## Computed Young's modulus and band gap of crystals of space group P2

For each of 6 crystals of space group P2, the Young's modulus and band gap were calculated with PBEsol in the unnamed plane-wave code and entered in the table below.

| crystal | Young's modulus (GPa) | band gap (eV) |
|---|---|---|
| Ta3Mo3C4N2 | 563.11 | 0.00 |
| TiVWSi6 | 365.24 | 0.00 |
| MgTiTa2O8 | 210.73 | 2.81 |
| LuTa2InO8 | 168.74 | 3.60 |
| MgZrTa2O8 | 182.62 | 3.87 |
| MgHfTa2O8 | 196.42 | 3.98 |

Down the group the band gap rises at each step: MgTiTa2O8 2.81 eV, MgZrTa2O8 3.87 eV, MgHfTa2O8 3.98 eV. On the whole, the Young's modulus is lower where the band gap is larger. The tendency fails for MgHfTa2O8 relative to LuTa2InO8: the band gap is larger for MgHfTa2O8 (3.98 eV, as against 3.60 eV), whereas the Young's modulus is higher (196.42 GPa, as against 168.74 GPa). As a rule, PBEsol underestimates band gaps relative to measurement. Calculations such as these leave open whether all of the crystals can be produced. Some exist only on paper.